### Maximum shift of a host atom, outward shift of the neighbours and defect formation energy of point defects in crystals that contain manganese

Collected here are 9 point defects in crystals that contain manganese together with their maximum shift of a host atom, outward shift of the neighbours and defect formation energy, as calculated in VASP 6.6.1 with LDA.

```
crystal     crystal structure                                      defect  max. shift of a host atom (Å)  mean outward shift of neighbours (Å)  defect formation energy (eV)
TiMnPd2Sb2                R3m         Pd-on-Ti antisite, cell of 24 atoms                          0.137                                 0.131                           1.2
Li2MnO3                  C2/m  Li vacancy (site 1 of 3), cell of 35 atoms                          0.074                                 0.057                           4.3
MnS                 rock salt                Mn vacancy, cell of 31 atoms                          0.056                                 0.056                          -1.7
KLiMnO2                  C2/m   O vacancy (5-fold site), cell of 29 atoms                          0.157                                 0.032                           5.8
MnCo2Si               Heusler                Mn vacancy, cell of 31 atoms                          0.037                                -0.006                           0.7
MnCr2S4                spinel         Cr-on-Mn antisite, cell of 28 atoms                          0.032                                -0.007                           0.1
TiMnCo2               Heusler                Ti vacancy, cell of 31 atoms                          0.046                                -0.046                           3.2
VMn                 CsCl type                Mn vacancy, cell of 31 atoms                          0.048                                -0.048                           2.6
Mn2MoSnO7                  Cm   O vacancy (site 1 of 5), cell of 32 atoms                          0.735                                -0.183                           3.0
```

At 0.131 Å, the outward shift of the neighbours of the Pd-on-Ti antisite in TiMnPd2Sb2 is the largest in the table. At the other end stands the O vacancy in Mn2MoSnO7, whose outward shift of the neighbours of -0.183 Å is the smallest. Knowing the maximum shift of a host atom of one of these crystals tells us little about its outward shift of the neighbours.

The defects are neutral, and their energies refer to atoms exchanged with the pure elements.